### Calculated density of states near the Fermi level and defect formation energy for carbon interstitials

Listed here are 9 carbon interstitials, each with its density of states near the Fermi level and defect formation energy as calculated in CP2K 2026.2 at the PBE level.

```json
[
  {"crystal": "Hf2TiWSi8", "crystal structure": "C222", "defect": "C interstitial, cell of 25 atoms", "DOS within 0.4 eV of the Fermi level (states/eV per atom)": 0.32, "defect formation energy (eV)": 2.4},
  {"crystal": "CaAl2", "crystal structure": "cubic Laves", "defect": "C interstitial, cell of 25 atoms", "DOS within 0.4 eV of the Fermi level (states/eV per atom)": 0.43, "defect formation energy (eV)": 1.7},
  {"crystal": "W3Si5Ge", "crystal structure": "Cm", "defect": "C interstitial, cell of 28 atoms", "DOS within 0.4 eV of the Fermi level (states/eV per atom)": 0.24, "defect formation energy (eV)": 4.0},
  {"crystal": "TaSnS2", "crystal structure": "P6_3/mmc", "defect": "C interstitial, cell of 33 atoms", "DOS within 0.4 eV of the Fermi level (states/eV per atom)": 0.36, "defect formation energy (eV)": 3.2},
  {"crystal": "W3Mo", "crystal structure": "Cmmm", "defect": "C interstitial, cell of 37 atoms", "DOS within 0.4 eV of the Fermi level (states/eV per atom)": 0.55, "defect formation energy (eV)": 1.6},
  {"crystal": "Li", "crystal structure": "bcc", "defect": "C interstitial, cell of 55 atoms", "DOS within 0.4 eV of the Fermi level (states/eV per atom)": 0.45, "defect formation energy (eV)": 1.8},
  {"crystal": "AlIr", "crystal structure": "P3m1", "defect": "C interstitial, −3% biaxial strain in the (0001) plane, cell of 33 atoms", "DOS within 0.4 eV of the Fermi level (states/eV per atom)": 0.46, "defect formation energy (eV)": 1.7},
  {"crystal": "Zr2HfTiN4", "crystal structure": "R3m", "defect": "C interstitial, cell of 33 atoms", "DOS within 0.4 eV of the Fermi level (states/eV per atom)": 0.32, "defect formation energy (eV)": 4.5},
  {"crystal": "NbC", "crystal structure": "zinc blende", "defect": "C interstitial, cell of 33 atoms", "DOS within 0.4 eV of the Fermi level (states/eV per atom)": 0.44, "defect formation energy (eV)": 1.8}
]
```

Looking at the density of states near the Fermi level, the values span from 0.24 states/eV per atom for the C interstitial in W3Si5Ge to 0.55 states/eV per atom for the C interstitial in W3Mo. There is a general tendency for the defect formation energy to be lower in crystals whose density of states near the Fermi level is higher, with some exceptions. The C interstitial in Li and the C interstitial in CaAl2 break the pattern: the C interstitial in Li has the higher density of states near the Fermi level of the two (0.45 states/eV per atom versus 0.43 states/eV per atom), and still its defect formation energy (1.8 eV) is higher than that of the C interstitial in CaAl2 (1.7 eV). Each defect is neutral, and its energy is computed for atoms exchanged with the pure elements.